For this exercise, 10 point defects in crystals that contain germanium were calculated with PBEsol in VASP 6.6.1, and the table gives their change in volume per atom and distance to the site's neighbours.

```
crystal     crystal structure                      defect  change in volume (%)  mean distance to neighbours (Å)
SiGe5Sn4                  R3m                       20% N                 −7.91                           2.3708
MgTiAu2Ge2                R3m                      25% Sb                  3.56                           2.7717
KNaAl2Ge2                P4mm                    12.5% Si                 −0.19                           2.5618
Si3GeO8                  C2/m   F-doped, cell of 36 atoms                  2.40                           1.9584
Al4GeO8                  C2/m  Co-doped, cell of 26 atoms                 −0.45                           1.9221
SiGe                    I-4m2  Ga-doped, cell of 30 atoms                  0.45                           2.4145
Si11Ge                     Cm  Mg-doped, cell of 36 atoms                  1.44                           2.5557
Si5Ge3                    R3m   C-doped, cell of 32 atoms                 −3.95                           2.0333
Si5Ge2C3                  R3m                     8.33% B                  1.56                           1.9657
Ge5Sn7                   Pmm2                      20% As                  0.84                           2.6007
```

In this set, no crystal has a distance to the site's neighbours above that of MgTiAu2Ge2 with 25% Sb (2.7717 Å), and none has one below that of Co-doped Al4GeO8 (1.9221 Å). Knowing the distance to the site's neighbours of a crystal here tells us little about its change in volume per atom.